# Table of shear modulus, maximum zone-centre phonon frequency without LO shift, lattice parameter a and bulk modulus for crystals of space group Pmmm that contain nickel

This exercise uses calculated data for 18 crystals of space group Pmmm that contain nickel. The table gives shear modulus, maximum zone-centre phonon frequency without LO shift, lattice parameter a and bulk modulus, obtained with EAM in LAMMPS.

| crystal | shear modulus (GPa) | max. phonon at Γ, no LO shift (cm⁻¹) | a (Å) | bulk modulus (GPa) |
|---|---|---|---|---|
| Fe2CoNi | 46 | 297 | 2.515 | 140.30 |
| Fe3Ni4Pt | 57 | 304 | 2.521 | 164.23 |
| FeNi2Pt | 57 | 295 | 2.528 | 187.87 |
| Ni3Pd | 57 | 283 | 2.591 | 150.72 |
| Ni2PdPt | 56 | 255 | 2.661 | 196.77 |
| CoNiPt2 | 61 | 245 | 2.664 | 223.67 |
| CoNiPd2 | 56 | 257 | 2.677 | 173.71 |
| Fe3Co2Ni7 | 66 | 311 | 3.542 | 159.89 |
| Fe2Co3Ni3 | 60 | 311 | 3.543 | 160.70 |
| Fe3Ni8Pt | 65 | 307 | 3.557 | 169.18 |
| Fe2CoNi4Pt | 60 | 302 | 3.568 | 173.14 |
| Fe3Ni7Pt2 | 61 | 300 | 3.572 | 179.88 |
| Fe3Co3Ni2 | 51 | 307 | 3.579 | 151.29 |
| CoNi4PdPt2 | 58 | 273 | 3.592 | 201.00 |
| Fe3Ni5Pt4 | 54 | 272 | 3.609 | 192.95 |
| Fe11NiPt4 | 34 | 268 | 3.628 | 161.35 |
| FeCoNiPd | 53 | 268 | 3.669 | 155.34 |
| Fe3Ni7PdPt | 53 | 303 | 3.677 | 162.02 |

- Of all the crystals, Fe3Ni7PdPt has the largest lattice parameter a, with 3.677 Å. At the other end stands Fe2CoNi, with 2.515 Å.
- We look for a trend between the shear modulus and the lattice parameter a. This table shows none.
- Of the crystals in the table, 13 contain iron. Their average lattice parameter a is 3.347 Å. For the remaining crystals the average is 2.837 Å.
- Take Fe3Ni4Pt (shear modulus 57 GPa) and CoNi4PdPt2 (shear modulus 58 GPa). These values are close. The lattice parameters a, 2.521 Å and 3.592 Å, are not.